This entry collects the work function, surface energy and mean nearest-neighbour distance of 9 films with (10-10) faces. All values come from LDA calculations run in SIESTA 5.4.2.

```
crystal        crystal structure    film  work function (eV)  surface energy (J/m²)  mean nearest-neighbour distance (Å)
Pb(10-10)                    hcp  14.9 Å               3.773                  0.458                                3.333
Al(10-10)               P6_3/mmc   4.9 Å               4.027                  1.043                                2.730
In3Ni2(10-10)              P-3m1  11.3 Å               4.482                  1.738                                2.549
CuSn(10-10)            NiAs type  10.7 Å               4.457                  1.239                                2.546
NiSb(10-10)            NiAs type  10.3 Å               4.610                  1.268                                2.508
NiS(10-10)             NiAs type  11.8 Å               5.390                  0.929                                2.282
TaN(10-10)             NiAs type   7.6 Å               4.303                  2.822                                2.142
SiC(10-10)             NiAs type   7.4 Å               6.149                  3.609                                1.979
WN(10-10)               wurtzite   7.6 Å               4.400                  1.923                                1.965
```

No crystal here exceeds SiC(10-10) in surface energy, and none falls below Pb(10-10), whose value of 0.458 J/m² compares with 3.609 J/m² for SiC(10-10). Sorting the table by mean nearest-neighbour distance shows the surface energy changing in the opposite direction in most cases, if not in all. Compare In3Ni2(10-10) with NiS(10-10). The former has the larger mean nearest-neighbour distance, 2.549 Å against 2.282 Å, but its surface energy is higher, 1.738 J/m² against 0.929 J/m². A near match in mean nearest-neighbour distance (1.979 Å for SiC(10-10), 1.965 Å for WN(10-10)) does not carry over to the surface energy, which is 3.609 J/m² for SiC(10-10) and 1.923 J/m² for WN(10-10).